# Grüneisen parameter and minimum direct gap of crystals that contain nitrogen

Calculations with PBEsol in Quantum ESPRESSO 7.5 supply the Grüneisen parameter and minimum direct gap of 6 crystals that contain nitrogen, which the following table sets side by side.

```
crystal,structure,Grüneisen parameter at 300 K,minimum direct gap (eV)
ScIn3N4,Pm-3m,2.1,0.8
Al2GaN3,P3m1,0.8,2.9
AlBN2,P-4m2,1.0,2.9
ScAl2N3,P3m1,0.7,3.0
Sc3InN4,Pm-3m,1.9,0.7
ScAl2N3,I-4m2,0.7,2.4
```

Between Sc3InN4, at 0.7 eV, and ScAl2N3 (P3m1), at 3.0 eV, lie the minimum direct gaps of all the other crystals. The table shows an opposing tendency: a larger Grüneisen parameter usually goes with a smaller minimum direct gap. With a Grüneisen parameter of 0.8, Al2GaN3 outranks ScAl2N3 (I-4m2) at 0.7. Its minimum direct gap, however, comes out larger: 2.9 eV for Al2GaN3 against 2.4 eV for ScAl2N3 (I-4m2).